## Silver vacancies in crystals that contain silver: computed outward shift of the neighbours and defect formation energy

For 12 silver vacancies in crystals that contain silver, the outward shift of the neighbours and defect formation energy were obtained from PBEsol calculations carried out in the unnamed plane-wave code, and the results are compiled below.

```
crystal	crystal structure	defect	mean outward shift of neighbours (Å)	defect formation energy (eV)
AgInTe2	P-4m2	Ag vacancy, cell of 31 atoms	-0.24	0.48
InAgS2	Fdd2	Ag vacancy, −1% biaxial strain in the (110) plane, cell of 31 atoms	-0.16	1.00
CuAgBr2	P-4m2	Ag vacancy, cell of 31 atoms	-0.14	-0.37
Ni2CuAg3Sn2	Amm2	Ag vacancy (next to 4 Ag, 4 Ni and 4 Sn), cell of 31 atoms	-0.06	0.34
Al2CoAg	P4/mmm	Ag vacancy, cell of 31 atoms	-0.04	0.59
Ag2Au7	P-31m	Ag vacancy, cell of 26 atoms	-0.04	0.73
Ag	fcc	Ag vacancy, cell of 26 atoms	-0.03	1.08
InAg4	P-6m2	Ag vacancy (site 5 of 5), cell of 39 atoms	-0.03	1.06
TaAgS3	Cmcm	Ag vacancy, cell of 29 atoms	-0.02	0.53
AgAu3	R-3m	Ag vacancy, cell of 31 atoms	-0.02	0.77
KAgTe	P4/nmm	Ag vacancy, cell of 23 atoms	-0.01	0.44
SrAg2	Imma	Ag vacancy, cell of 23 atoms	0.00	0.38
```

- For the crystals considered here, outward shift of the neighbours and defect formation energy vary largely independently of each other.
- The outward shifts of the neighbours range from -0.24 Å for the Ag vacancy in AgInTe2 to 0.00 Å for the Ag vacancy in SrAg2.
- When the crystals are divided according to whether they contain indium, mean outward shifts of the neighbours of -0.14 Å (for the 3 that do) and -0.04 Å (for the others) are obtained.